Films that contain lithium: calculated electron affinity, ionisation energy and minimum direct gap

We calculated the electron affinity, ionisation energy and minimum direct gap of 7 films that contain lithium with PBE+D4 in CP2K 2026.2, and the table collects the results.

```
crystal            crystal structure                    film  electron affinity (eV)  ionisation energy (eV)  minimum direct gap (eV)
Li2In2SeS3(11-20)                  –  8 Å, Se at the surface                     4.1                   6.276                    2.245
Li4HN(001)                    I4_1/a                   7.4 Å                     1.4                   2.376                    1.238
Li2In2S3O(11-20)                   –   8 Å, O at the surface                     3.5                   5.794                    2.281
LiInS2(11-20)                      –   8 Å, S at the surface                     4.1                   6.487                    2.425
LiH(110)                   rock salt                   9.8 Å                     1.2                   4.251                    3.080
Li4SeS(11-20)                   R-3m                   6.2 Å                     2.4                   5.297                    2.908
Li2In2TeS3(11-20)                  –  8 Å, Te at the surface                     4.0                   5.794                    1.772
```

A higher ionisation energy tends to go with a larger electron affinity in this table. For LiH(110) and Li4HN(001), the ionisation energy is 4.251 eV and 2.376 eV, and the electron affinity is 1.2 eV and 1.4 eV. Here the crystal with the higher ionisation energy has the smaller electron affinity, against the tendency. The highest ionisation energy belongs to LiInS2(11-20), at 6.487 eV. The lowest belongs to Li4HN(001), at 2.376 eV. A mean ionisation energy of 6.088 eV holds for the 4 crystals that contain indium, against 3.975 eV for the rest.